Calculated lattice parameter b and volume per atom for a set of crystals of space group C2/m that contain iodine

Calculations with r2SCAN in the unnamed plane-wave code provided the lattice parameter b and volume per atom of the 8 crystals of space group C2/m that contain iodine collected in the following table.

```
crystal   b (Å)  volume per atom (Å³)
In4PIO4   3.707                18.911
Y4PIO4    3.856                18.359
Sb4PIO4   3.765                18.881
Ta2I      3.510                21.403
Bi4SbIO4  3.981                21.127
Bi4PIO4   3.879                20.113
Bi4AsIO4  3.916                20.364
Sc8P3I3   3.753                23.758
```

Within this table, the volume per atom and the lattice parameter b show no clear relation to each other. On average, the lattice parameter b is 3.925 Å for the 3 crystals that contain bismuth and 3.718 Å for the others. The values of the lattice parameter b span the interval between 3.510 Å, found for Ta2I, and 3.981 Å, found for Bi4SbIO4.